## A table of ionisation energy, mean nearest-neighbour distance and band gap for films that contain gallium

Using CP2K with LDA, the ionisation energy, mean nearest-neighbour distance and band gap were calculated for 11 films that contain gallium. The table below shows what came out.

| crystal | crystal structure | film | ionisation energy (eV) | mean nearest-neighbour distance (Å) | band gap (eV) |
|---|---|---|---|---|---|
| GaIn2N3(100) | Cmc2_1 | 10.4 Å | 5.5 | 1.99 | 0.57 |
| AlGaO3(001) | C2/m | 11.1 Å | 7.0 | 1.77 | 1.93 |
| GaN(110) | zinc blende | 8.0 Å | 6.0 | 1.89 | 1.54 |
| GaP(110) | zinc blende | 15.6 Å | 5.4 | 2.32 | 0.96 |
| GaTlAsP(11-20) | R3m | 8.3 Å | 5.1 | 2.41 | 0.83 |
| Al5GaO9(0001) | – | 13 Å, Ga at the surface | 6.8 | 1.83 | 4.10 |
| AlGa4Sb5(100) | Imm2 | 4.3 Å | 5.0 | 2.58 | 1.04 |
| Ga2O3(0001) | R-3c | 6.7 Å | 7.5 | 1.86 | 3.10 |
| AlGaCu2O4(10-10) | P-3m1 | 5.0 Å | 5.3 | 1.84 | 0.99 |
| GaAlN2(11-20) | P3m1 | 4.8 Å | 5.7 | 1.83 | 1.63 |
| Ga2AsP(11-20) | P3m1 | 3.9 Å | 5.7 | 2.30 | 1.79 |

The ionisation energy and the band gap tend to go together here. In most cases, a crystal whose ionisation energy is higher also has a band gap that is larger, although there can be exceptions. We can see an exception when we compare GaIn2N3(100) with AlGa4Sb5(100). GaIn2N3(100) has the higher ionisation energy (5.5 eV against 5.0 eV), and yet its band gap of 0.57 eV is smaller than the 1.04 eV of AlGa4Sb5(100). The ionisation energy spans a range from 5.0 eV for AlGa4Sb5(100) up to 7.5 eV for Ga2O3(0001). These are the lowest and highest values in the table. It helps to compare groups. Among the 4 crystals that contain oxygen, the ionisation energy averages 6.7 eV, whereas the remaining crystals average 5.5 eV.